I calculated the band gaps of 16 crystals that contain phosphorus with G0W0@PBEsol in VASP, and the results are in the table below. These values were computed on structures that had already been relaxed with LDA. The mean atomic mass in the table is not a result of the calculations. It follows directly from the formula.

| crystal | structure | band gap (eV) | mean atomic mass (u) |
|---|---|---|---|
| ScGa2PO7 | Cm | 6.466 | 29.8 |
| Li3PS4 | I-42m | 4.414 | 22.5 |
| Li3PSe2S2 | Fmm2 | 3.832 | 34.2 |
| GaAlP2 | P-4m2 | 2.203 | 39.7 |
| GaP | wurtzite | 2.074 | 50.3 |
| Al2GaInP4 | Pm | 2.022 | 45.3 |
| CsBa2PI2 | P-6m2 | 2.006 | 115.4 |
| GaP | zinc blende | 2.002 | 50.3 |
| Al2AsP | P3m1 | 1.941 | 40.0 |
| BaCdPF | P4/nmm | 1.863 | 74.9 |
| Ga4AsP3 | P-4m2 | 1.829 | 55.8 |
| GaIn2P3 | Imm2 | 1.677 | 65.4 |
| Al3SbAsP | Imm2 | 1.652 | 51.4 |
| GaIn2P3 | Cm | 1.494 | 65.4 |
| GaIn5P6 | Pm | 1.329 | 69.1 |
| Ga3SbAsP | Imm2 | 1.131 | 72.8 |

The band gap ranges from 1.131 eV for Ga3SbAsP to 6.466 eV for ScGa2PO7. On the whole, the mean atomic mass tends to be lower where the band gap is larger. CsBa2PI2 and Al3SbAsP go against this. The band gap of CsBa2PI2 is larger (2.006 eV against 1.652 eV), but its mean atomic mass is higher than that of Al3SbAsP (115.4 u against 51.4 u). With band gaps of 2.006 eV and 2.002 eV, CsBa2PI2 and GaP (zinc blende) hardly differ in this respect. In mean atomic mass, though, they are clearly apart: 115.4 u for CsBa2PI2 and 50.3 u for GaP (zinc blende).